Calculated density of states near the Fermi level and Fermi velocity for crystals that contain vanadium

For 8 crystals that contain vanadium the density of states near the Fermi level and Fermi velocity were computed with LDA, using Elk, and the results are listed below. The atomic positions and cell shapes were taken from a prior PBE relaxation. The mean atomic mass is listed for reference. It is fixed by the formula rather than computed.

```
crystal         DOS within 0.2 eV of the Fermi level (states/eV per atom)  mean atomic mass (u)  mean Fermi velocity (×10⁵ m/s)
NbV (Cmmm)                                                           1.60                  71.9                            4.02
NbVSiC (R3m)                                                         0.91                  46.0                            3.45
VN (rock salt)                                                       0.86                  32.5                            4.41
VH (rock salt)                                                       0.81                  26.0                            3.04
V2SiC (P4/mmm)                                                       0.76                  35.5                            3.52
VC (rock salt)                                                       0.57                  31.5                            4.63
TaVC2 (P4/mmm)                                                       0.52                  64.0                            5.09
VB2 (P6/mmm)                                                         0.42                  24.2                            4.84
```

Crystals with a higher density of states near the Fermi level tend to have a lower Fermi velocity, though this is a tendency rather than a strict rule. NbV and VH are a case where the trend breaks. Although NbV has the higher density of states near the Fermi level, at 1.60 states/eV per atom versus 0.81 states/eV per atom, its Fermi velocity is higher, at 4.02 ×10⁵ m/s versus 3.04 ×10⁵ m/s. At the top end of the density of states near the Fermi level column sits NbV with 1.60 states/eV per atom. At the bottom end sits VB2 with 0.42 states/eV per atom.